Density and lattice parameter c of crystals with the hcp structure

The values below are calculated, not measured. They give the density and lattice parameter c of 15 crystals with the hcp structure, from r2SCAN runs in VASP 6.6.1.

```
crystal	density (g/cm³)	c (Å)
Mn	8.755	3.99
Tc	11.469	4.38
Pt	20.964	4.76
Mo	9.941	4.93
Hf	13.330	5.03
Ta	16.200	5.12
Mg	1.800	5.15
Sn	7.298	5.39
Lu	9.981	5.47
Gd	7.725	5.90
Ce	9.415	6.00
La	6.068	6.01
Sr	2.551	7.17
K	0.851	7.91
Rb	1.491	8.50
```

The density is highest for Pt (20.964 g/cm³) and lowest for K (0.851 g/cm³). The table shows a trend. When the density is higher, the lattice parameter c is mostly smaller. Mn and Ta are a counterexample. With 16.200 g/cm³ against 8.755 g/cm³, Ta has the higher density. But its lattice parameter c is larger: 5.12 Å, against 3.99 Å for Mn. A further case does not fit either. For Ce the density is 9.415 g/cm³, and for Mg it is 1.800 g/cm³. The density of Ce is therefore higher. Its lattice parameter c, however, is larger: 6.00 Å for Ce and 5.15 Å for Mg.